The maximum atomic spin moment and formation energy reported here for 6 crystals of space group P3m1 that contain sulfur are calculated values. I obtained them with PBEsol, as implemented in SIESTA, and list them in the table. Unlike the other columns, the mean atomic mass is not a result of the calculations but is fixed by the formula.

| crystal | mean atomic mass (u) | max. spin moment of an atom (μB) | formation energy (eV/atom) |
|---|---|---|---|
| Mn2HgS3 | 67.8 | 4.584 | −0.37 |
| Mn3HgTe2S2 | 85.6 | 4.637 | −0.12 |
| Mn6TeSe4S | 67.1 | 4.581 | −0.15 |
| Mn4SeS3 | 49.4 | 4.513 | −0.37 |
| Mn2SeS | 55.2 | 4.681 | −0.30 |
| ZnCoSO | 43.1 | 2.473 | −0.56 |

The maximum atomic spin moment ranges from 2.473 μB for ZnCoSO to 4.681 μB for Mn2SeS. The maximum atomic spin moment and the formation energy broadly go together in this table. A larger maximum atomic spin moment usually comes with a higher formation energy. The trend breaks down for Mn2HgS3 relative to Mn6TeSe4S. Its maximum atomic spin moment is larger, at 4.584 μB against 4.581 μB, but its formation energy is lower, at −0.37 eV/atom against −0.15 eV/atom. With maximum atomic spin moments of 4.584 μB and 4.637 μB, Mn2HgS3 and Mn3HgTe2S2 are almost alike in this respect. Their formation energies, however, are distinctly different: −0.37 eV/atom and −0.12 eV/atom.